Using tblite at the GFN1-xTB level, we obtained the Debye temperature, longitudinal speed of sound and shear modulus of 15 crystals of space group Pm that contain phosphorus, as listed below.

| crystal | elastic Debye temperature (K) | longitudinal speed of sound (km/s) | shear modulus (GPa) |
|---|---|---|---|
| Al8GaInP10 | 409.0 | 6.5 | 31.77 |
| Al2AsP | 391.9 | 6.0 | 33.23 |
| Al2Ga3InP6 | 379.0 | 5.9 | 36.02 |
| Al2GaInP4 | 372.7 | 5.9 | 33.39 |
| Al3GaAs2P2 | 372.3 | 5.7 | 33.88 |
| Al2Ga2SbP3 | 354.5 | 5.6 | 33.99 |
| AlGaAsP | 351.0 | 5.4 | 33.51 |
| Al6As5P | 339.8 | 5.4 | 29.36 |
| Al2Ga4As3P3 | 334.9 | 5.1 | 32.47 |
| AlGaIn2P4 | 327.3 | 5.4 | 31.37 |
| Al5Ga2InAs6P2 | 308.1 | 5.0 | 28.40 |
| AlGa2BiP4 | 299.4 | 4.6 | 29.73 |
| Ga8Sb2As3P3 | 285.1 | 4.6 | 29.42 |
| In4AsP3 | 240.2 | 4.4 | 22.39 |
| In8As5P3 | 203.6 | 3.9 | 17.58 |

Across the table, Debye temperature and longitudinal speed of sound broadly rise together. One departure from this trend involves Al2Ga4As3P3 and AlGaIn2P4: although the Debye temperature of Al2Ga4As3P3 is higher (334.9 K versus 327.3 K), its longitudinal speed of sound, 5.1 km/s, is lower than that of AlGaIn2P4, 5.4 km/s.

Al8GaInP10 shows the highest Debye temperature in the set, 409.0 K, and In8As5P3 the lowest, 203.6 K. A mean Debye temperature of 353.3 K is found for the 12 crystals that contain aluminium, and one of 243.0 K for all others.